We calculated the minimum direct gap and effective electron mass of 9 crystals of three elements using r2SCAN as implemented in the unnamed code, and the results are collected in the following table.

| crystal | structure | minimum direct gap (eV) | electron mass (mₑ) |
|---|---|---|---|
| Si3Ge3N8 | R-3m | 2.270 | 0.33 |
| CaPbO3 | R-3 | 2.221 | 0.38 |
| Al3BiO6 | R3 | 3.292 | 0.63 |
| ZrHfO4 | P2/c | 4.789 | 0.65 |
| MgZn7O8 | Amm2 | 1.404 | 0.21 |
| HfSi4C5 | P3m1 | 1.357 | 0.50 |
| Hf3TiO8 | Amm2 | 3.323 | 2.59 |
| SnSiO4 | P-6m2 | 3.563 | 0.58 |
| Al4P3N | R3m | 0.872 | 0.23 |

The minimum direct gap is largest for ZrHfO4 (4.789 eV) and smallest for Al4P3N (0.872 eV). A larger minimum direct gap is mostly found in crystals whose effective electron mass is also larger. Not all pairs follow the trend. For HfSi4C5, the effective electron mass is larger than for Si3Ge3N8 (0.50 mₑ against 0.33 mₑ), while the minimum direct gap of HfSi4C5 (1.357 eV) is smaller than that of Si3Ge3N8 (2.270 eV). A mean minimum direct gap of 3.099 eV is found for the 6 crystals that contain oxygen, against 1.500 eV for the remaining crystals.